## Elemental crystals, computed shear modulus, Fermi velocity, Poisson's ratio and mean nearest-neighbour distance

This table covers 6 elemental crystals. The columns give shear modulus, Fermi velocity, Poisson's ratio and mean nearest-neighbour distance, calculated with optB88-vdW in VASP 6.6.1.

| crystal | structure | shear modulus (GPa) | mean Fermi velocity (×10⁵ m/s) | Poisson's ratio | mean nearest-neighbour distance (Å) |
|---|---|---|---|---|---|
| Ta | bcc | 65.1 | 5.883 | 0.3536 | 2.869 |
| Hf | fcc | 45.9 | 4.697 | 0.3119 | 3.150 |
| Mn | bcc | 42.5 | 2.791 | 0.4157 | 2.410 |
| Ti | fcc | 35.9 | 3.501 | 0.3555 | 2.886 |
| Zr | fcc | 31.6 | 4.936 | 0.3478 | 3.188 |
| Al | fcc | 19.3 | 14.540 | 0.3730 | 2.866 |

Crystals with a higher Poisson's ratio mostly have a smaller mean nearest-neighbour distance. Compare Ti and Ta. For Ti, the Poisson's ratio is 0.3555, for Ta it is 0.3536. So the Poisson's ratio of Ti is higher. But the mean nearest-neighbour distance of Ti, 2.886 Å, is larger than that of Ta, 2.869 Å. Mn has the highest Poisson's ratio in the table, 0.4157. The lowest Poisson's ratio belongs to Hf, with 0.3119.